Crystals with the fcc structure: Drude plasma energy, Fermi velocity, density of states near the Fermi level and product of resistivity and mean free path

Below are Drude plasma energy, Fermi velocity, density of states near the Fermi level and product of resistivity and mean free path for 6 crystals with the fcc structure, as obtained from calculations with PBEsol in FLEUR. Relaxation of the structures had been done separately with PBE.

```
crystal  Drude plasma energy (eV)  mean Fermi velocity (×10⁵ m/s)  DOS within 0.2 eV of the Fermi level (states/eV per atom)  resistivity × mean free path (×10⁻¹⁶ Ω m²)
Pd                            7.1                            2.77                                                       2.27                                       4.275
Zr                            6.6                            4.79                                                       1.52                                       5.886
La                            5.3                            3.93                                                       1.95                                       7.883
Ag                            9.0                           13.86                                                       0.28                                       8.675
Au                            8.6                           13.14                                                       0.29                                       8.717
Ba                            2.4                            2.41                                                       1.67                                      25.638
```

The density of states near the Fermi level ranges from 0.28 states/eV per atom for Ag to 2.27 states/eV per atom for Pd. The data show a tendency for density of states near the Fermi level to decrease as Fermi velocity increases: entries with a higher Fermi velocity mostly have a lower density of states near the Fermi level. Compared with Ba, Pd has a higher Fermi velocity (2.77 ×10⁵ m/s against 2.41 ×10⁵ m/s) but a higher density of states near the Fermi level (2.27 states/eV per atom against 1.67 states/eV per atom), contrary to the tendency.